The density, mean nearest-neighbour distance and formation energy of 10 crystals of three elements in this table come from PBE calculations in Quantum ESPRESSO. Mean atomic mass is fixed by the formula, so it is not a result of these calculations.

```
crystal            density (g/cm³)  mean nearest-neighbour distance (Å)  formation energy (eV/atom)  mean atomic mass (u)
Cs3ClO (P6_3/mmc)              3.9                               3.0394                       -1.39                    90
GaIn2Sb3 (P3m1)                5.4                               2.7833                       -0.12                   111
Sb2AsN (P-4m2)                 5.5                               2.4347                        0.58                    83
ZrSO (P2_13)                   4.9                               2.2599                       -2.52                    46
Mn4GeS8 (F-43m)                4.3                               2.2391                       -0.52                    42
NbMoN2 (P-3m1)                 8.6                               2.1968                       -0.72                    54
Zr3SiC4 (P6_3mc)               5.1                               2.0011                       -0.31                    44
YAlO3 (Cc)                     3.6                               1.8400                       -3.19                    33
CrWO6 (P4mm)                   4.9                               1.7287                       -1.77                    41
Si2GeO6 (C222)                 2.8                               1.6357                       -2.37                    25
```

NbMoN2 has the highest density in the table, 8.6 g/cm³, and Si2GeO6 the lowest, 2.8 g/cm³. The density and the formation energy tend to rise together: a higher density mostly comes with a higher formation energy. The trend fails for ZrSO against Cs3ClO. Density: 4.9 g/cm³ and 3.9 g/cm³. Formation energy: -2.52 eV/atom and -1.39 eV/atom. So ZrSO has the higher density, yet its formation energy is lower. NbMoN2 is also an exception. Its density is higher than that of GaIn2Sb3 (8.6 g/cm³ against 5.4 g/cm³), yet its formation energy is lower (-0.72 eV/atom against -0.12 eV/atom). Averaged over the 5 crystals that contain oxygen, the density is 4.0 g/cm³. The remaining crystals average 5.8 g/cm³.